### Density of states near the Fermi level and Fermi velocity of crystals of two elements: calculated values

For 7 crystals of two elements, the density of states near the Fermi level and Fermi velocity were calculated with revPBE using GPAW, and the values are given below. The structures used here had been relaxed beforehand with r2SCAN.

<table>
<tr><th>crystal</th><th>structure</th><th>DOS within 0.2 eV of the Fermi level (states/eV per atom)</th><th>mean Fermi velocity (×10⁵ m/s)</th></tr>
<tr><td>TiMo</td><td>Cmme</td><td>1.425</td><td>2.86</td></tr>
<tr><td>V3Ga</td><td>Cmmm</td><td>1.036</td><td>2.98</td></tr>
<tr><td>Ta3Ga</td><td>Cmmm</td><td>0.861</td><td>4.24</td></tr>
<tr><td>Sr2N</td><td>R-3m</td><td>0.318</td><td>4.72</td></tr>
<tr><td>GaMo3</td><td>Cmmm</td><td>0.593</td><td>5.23</td></tr>
<tr><td>WMo</td><td>Cmme</td><td>0.552</td><td>7.21</td></tr>
<tr><td>PdBi</td><td>CsCl type</td><td>0.395</td><td>10.19</td></tr>
</table>

For TiMo a density of states near the Fermi level of 1.425 states/eV per atom was obtained, the highest in the set, and for Sr2N one of 0.318 states/eV per atom, the lowest. A tendency is seen for the Fermi velocity to fall as the density of states near the Fermi level rises: a higher density of states near the Fermi level mostly goes with a lower Fermi velocity. Against the trend, a higher density of states near the Fermi level is found for WMo than for Sr2N (0.552 states/eV per atom and 0.318 states/eV per atom), whereas the Fermi velocity of WMo is higher: 7.21 ×10⁵ m/s, compared with 4.72 ×10⁵ m/s.